Table of maximum gap near the Fermi level, distance to the site's neighbours and change in volume per atom for bismuth-doped crystals

Here are 13 bismuth-doped crystals with their maximum gap near the Fermi level, distance to the site's neighbours and change in volume per atom. Every value comes from a PBEsol calculation run in VASP 6.6.1.

| crystal | crystal structure | defect | max. gap near the Fermi level (eV) | mean distance to neighbours (Å) | change in volume (%) |
|---|---|---|---|---|---|
| SiO2 | P4_2/mnm | Bi-doped, cell of 24 atoms | 2.08 | 2.103 | 11.175 |
| TiO2 | Pnnm | Bi-doped, −1.2% biaxial strain in the (100) plane, cell of 24 atoms | 0.71 | 2.152 | 3.528 |
| HfSn3O8 | P2/m | Bi-doped, cell of 24 atoms | 1.12 | 2.200 | 3.056 |
| ZnCdO2 | P3m1 | Bi-doped, cell of 36 atoms | 0.79 | 2.218 | 1.388 |
| HfSnO4 | Cmmm | Bi-doped, +3% biaxial strain in the (001) plane, cell of 24 atoms | 1.49 | 2.229 | 1.653 |
| TiSnPb2O6 | R3m | Bi-doped, cell of 30 atoms | 2.52 | 2.246 | 1.492 |
| AlB2Sb2As | P3m1 | Bi-doped, cell of 24 atoms | 0.47 | 2.370 | 1.000 |
| Ag3SbS3 | R3c | Bi-doped, cell of 28 atoms | 0.45 | 2.609 | 0.232 |
| Al4SbAs3 | Pmm2 | Bi-doped, cell of 32 atoms | 0.61 | 2.676 | 0.488 |
| LaAlO3 | Imma | Bi-doped, cell of 40 atoms | 4.00 | 2.680 | -0.024 |
| Li2HfPbSe4 | Pmm2 | Bi-doped, cell of 32 atoms | 0.53 | 2.792 | -1.016 |
| CdTe | zinc blende | Bi-doped, cell of 32 atoms | 0.41 | 2.813 | 0.281 |
| Na3Sb | Cmcm | Bi-doped, −1.2% biaxial strain in the (11-20) plane, cell of 32 atoms | 0.37 | 3.293 | 0.328 |

Bi-doped SiO2 has the largest change in volume per atom in the table, at 11.175 %, and Bi-doped Li2HfPbSe4 the smallest, at -1.016 %. Crystals with a larger distance to the site's neighbours tend to have a smaller change in volume per atom, though not in every case. Not every crystal fits. Bi-doped Na3Sb has a distance to the site's neighbours of 3.293 Å and Bi-doped LaAlO3 one of 2.680 Å, so the distance to the site's neighbours of Bi-doped Na3Sb is larger. Yet the change in volume per atom of Bi-doped Na3Sb is larger: 0.328 % against -0.024 %. The 7 crystals that contain oxygen have a mean change in volume per atom of 3.181 %, compared with 0.219 % for the rest.